### Data: minimum direct gap, mean nearest-neighbour distance, density and formation energy of crystals of three elements

9 crystals of three elements, minimum direct gap, mean nearest-neighbour distance, density and formation energy. All values calculated with vdW-DF-C09 in SIESTA 5.4.2.

| crystal | minimum direct gap (eV) | mean nearest-neighbour distance (Å) | density (g/cm³) | formation energy (eV/atom) |
|---|---|---|---|---|
| LiAlO2 (P6_3/mmc) | 3.74 | 1.818 | 2.74 | -2.6915 |
| Zr2GeO6 (C222) | 4.59 | 1.844 | 2.94 | -2.7260 |
| MgZn2O3 (P3m1) | 1.37 | 1.975 | 4.71 | -2.0241 |
| CdSn3O4 (C2/m) | 0.99 | 2.221 | 6.86 | -1.2596 |
| BaSnO2 (P4/nmm) | 2.13 | 2.423 | 6.26 | -1.9475 |
| Zn2Al2S5 (P-3m1) | 0.82 | 2.426 | 3.71 | -1.1330 |
| GaIn4P5 (I-4) | 0.72 | 2.476 | 4.56 | -0.2065 |
| Mg3TeSe2 (I-4m2) | 2.22 | 2.636 | 3.42 | -1.1210 |
| Zn2HgTe3 (I-4m2) | 0.43 | 2.705 | 6.32 | -0.1854 |

Zr2GeO6 has the largest minimum direct gap in the table (4.59 eV), Zn2HgTe3 the smallest (0.43 eV). In most cases, the higher the formation energy, the smaller the minimum direct gap. One exception: Mg3TeSe2, with formation energy -1.1210 eV/atom, has a minimum direct gap of 2.22 eV, while MgZn2O3, with formation energy -2.0241 eV/atom, has 1.37 eV. So Mg3TeSe2 has the higher formation energy but its minimum direct gap is larger. Of the crystals listed, 3 contain zinc. Their mean minimum direct gap is 0.87 eV, against 2.40 eV for the others.